## Mean nearest-neighbour distance and density across crystals that contain cobalt

The table lists mean nearest-neighbour distance and density for 14 crystals that contain cobalt, calculated at the WC level with SIESTA. The mean atomic mass is not a calculated result but follows from the formula.

```
crystal              mean atomic mass (u)  mean nearest-neighbour distance (Å)  density (g/cm³)
Al2CoCu (P4/mmm)                       44                               2.4874            6.005
CoAuSn8 (C222)                        121                               2.7052            8.463
CoWP (Pnma)                            91                               2.2425           12.628
CoNiRu2 (P2/m)                         80                               2.5057           10.654
Ti4AlCoN2 (P-6m2)                      38                               2.2208            5.203
FeCo3 (Pmmm)                           58                               2.4489            9.035
MnCo2 (CdI2 type)                      58                               2.4048            9.499
CoSi2 (fluorite)                       38                               2.3108            5.031
Rb2Co3S4 (Fmmm)                        53                               2.4409            4.146
CoNiSiGe (P2_1)                        55                               2.3541            7.813
Co2Ni2Si3Ge (Pm)                       49                               2.2799            6.748
ZrHfCo4Si3Ge (Amm2)                    66                               2.3537            8.169
CoNiSi2 (Pmn2_1)                       43                               2.2688            6.146
CoW (CsCl type)                       121                               2.5812           15.226
```

Mean atomic mass and density tend to increase together across the table. Rb2Co3S4 and CoNiSi2 run against this trend. The mean atomic mass of Rb2Co3S4 is higher (53 u against 43 u), but its density is lower (4.146 g/cm³ against 6.146 g/cm³). Rb2Co3S4 has heavier atoms than CoNiSi2, yet a lower density. The reason is its volume per atom of 21.2 Å³, compared with 11.7 Å³. Likewise, the higher mean atomic mass of CoAuSn8 relative to CoNiRu2 (121 u vs. 80 u) coincides with a lower density (8.463 g/cm³ vs. 10.654 g/cm³). More room per atom (23.7 Å³, against 12.5 Å³ for CoNiRu2) makes CoAuSn8 the less dense crystal, despite its heavier atoms. Among these crystals, CoW shows the highest density and Rb2Co3S4 the lowest, with 15.226 g/cm³ and 4.146 g/cm³.